### Mean nearest-neighbour distance and minimum direct gap for crystals of three elements: calculated values

We computed mean nearest-neighbour distance and minimum direct gap with HISS in the unnamed plane-wave code for 17 crystals of three elements, and the table gives the results. The formula alone gives the mean atomic mass, so that column does not depend on the calculations.

| crystal | mean nearest-neighbour distance (Å) | mean atomic mass (u) | minimum direct gap (eV) |
|---|---|---|---|
| CsBaBr3 (Pnma) | 3.30 | 101.99 | 6.05 |
| AgInTe2 (I-42d) | 2.79 | 119.47 | 1.39 |
| Zn2HgTe3 (I2_12_12_1) | 2.71 | 119.02 | 1.02 |
| Zn2HgSe3 (I2_12_12_1) | 2.52 | 94.71 | 1.34 |
| Ga4Sb3P (P-43m) | 2.50 | 84.39 | 1.23 |
| Be4CdTe5 (I-4m2) | 2.48 | 78.65 | 2.73 |
| Al3InAs4 (Pmm2) | 2.47 | 61.93 | 2.26 |
| ZnPbP2 (I-42d) | 2.44 | 83.63 | 0.99 |
| Ru2SiGe (P2_1) | 2.39 | 75.71 | 1.03 |
| IrGeP (Pmn2_1) | 2.33 | 98.61 | 1.35 |
| CdSiP2 (I-42d) | 2.32 | 50.61 | 2.27 |
| LaAgO2 (R-3m) | 2.14 | 69.69 | 4.70 |
| Ba2GeO4 (I4/mmm) | 2.13 | 58.76 | 5.74 |
| LaGaO3 (R-3c) | 2.05 | 51.33 | 6.89 |
| ScNbO4 (P2/c) | 1.93 | 33.64 | 6.13 |
| YAl3O6 (R3) | 1.89 | 26.58 | 8.13 |
| B2AsN (P-4m2) | 1.76 | 27.64 | 1.22 |

The mean atomic mass and the mean nearest-neighbour distance move in the same direction for most of these crystals, with a higher mean atomic mass generally meaning a larger mean nearest-neighbour distance. Look at IrGeP and Be4CdTe5 to see that the rule is not strict: IrGeP has a higher mean atomic mass (98.61 u against 78.65 u), but a smaller mean nearest-neighbour distance (2.33 Å against 2.48 Å). The mean nearest-neighbour distance runs from 1.76 Å for B2AsN up to 3.30 Å for CsBaBr3.